### Computed values of distance to the site's neighbours, density of states near the Fermi level and change in volume per atom for point defects in crystals that contain niobium

In the table I have put together the distance to the site's neighbours, density of states near the Fermi level and change in volume per atom of 9 point defects in crystals that contain niobium. I calculated every value myself in VASP at the r2SCAN level.

```
crystal     crystal structure                      defect  mean distance to neighbours (Å)  DOS within 0.4 eV of the Fermi level (states/eV per atom)  change in volume (%)
Nb                        bcc                    12.5% Ba                           2.9199                                                        1.2                  6.58
Nb2CS                P6_3/mmc  Te-doped, cell of 32 atoms                           2.7783                                                        0.4                  2.43
NbAl5                    R-3c  Zr-doped, cell of 36 atoms                           2.8809                                                        0.4                  1.36
NbWMo                    P3m1                      25% Ag                           2.8145                                                        0.7                  0.92
TiNbC2                   R-3m                     7.14% B                           2.2382                                                        0.3                  0.68
Ti2NbCo9                 Cmmm                    5.56% Ni                           2.5248                                                        1.0                  0.15
TaNb3As2P2               Pmm2                     12.5% S                           2.5575                                                        0.3                 -0.15
TiNb3Mo2C3               P3m1                     16.7% N                           2.1349                                                        0.5                 -0.33
NbRu3              Cu3Au type                    8.33% Co                           2.6998                                                        1.1                 -1.47
```

Crystals with a larger change in volume per atom mostly have a larger distance to the site's neighbours as well, though this is a tendency and not a strict rule. I noticed at least one case that does not fit. With 0.68 %, the change in volume per atom of TiNbC2 with 7.14% B is larger than the -1.47 % of NbRu3 with 8.33% Co, but the distance to the site's neighbours of TiNbC2 with 7.14% B is smaller, at 2.2382 Å against 2.6998 Å. At the top of the range for distance to the site's neighbours is Nb with 12.5% Ba with 2.9199 Å, and at the bottom is TiNb3Mo2C3 with 16.7% N with 2.1349 Å.